Gap between filled and empty levels and substitution energy for a set of lead-doped crystals that contain oxygen

In this example we computed the gap between filled and empty levels and substitution energy of 8 lead-doped crystals that contain oxygen. Every calculation used PBEsol and was run in Quantum ESPRESSO.

| crystal | crystal structure | defect | gap between filled and empty levels (eV) | substitution energy (eV) |
|---|---|---|---|---|
| LaCuSeO | P4/nmm | Pb-doped, cell of 32 atoms | 0.00 | 5.576 |
| AlGaCu2O4 | P-3m1 | Pb-doped, cell of 32 atoms | 0.00 | 5.032 |
| AlGaO3 | R-3 | Pb-doped, cell of 40 atoms | 0.00 | 4.551 |
| LiIO3 | P6_3 | Pb-doped, cell of 30 atoms | 0.00 | 4.466 |
| SrTiO3 | cubic perovskite | Pb-doped, cell of 35 atoms | 1.88 | 4.433 |
| Ba2ZrTiO6 | Fm-3m | Pb-doped, cell of 40 atoms | 2.40 | 4.303 |
| Ba4Nb2O9 | P6_3/m | Pb-doped, cell of 30 atoms | 3.02 | 3.699 |
| Sr2HfSnO6 | I4/m | Pb-doped, cell of 40 atoms | 3.01 | 2.958 |

As a rule, a larger gap between filled and empty levels went along with a lower substitution energy in this table. The rule was a tendency, and it had exceptions. The trend did not hold for every pair. Pb-doped Ba4Nb2O9 had the larger gap between filled and empty levels (3.02 eV against 3.01 eV), yet its substitution energy (3.699 eV) was higher than that of Pb-doped Sr2HfSnO6 (2.958 eV). The defects we considered were neutral. Their energies referred to atoms exchanged with the pure elements.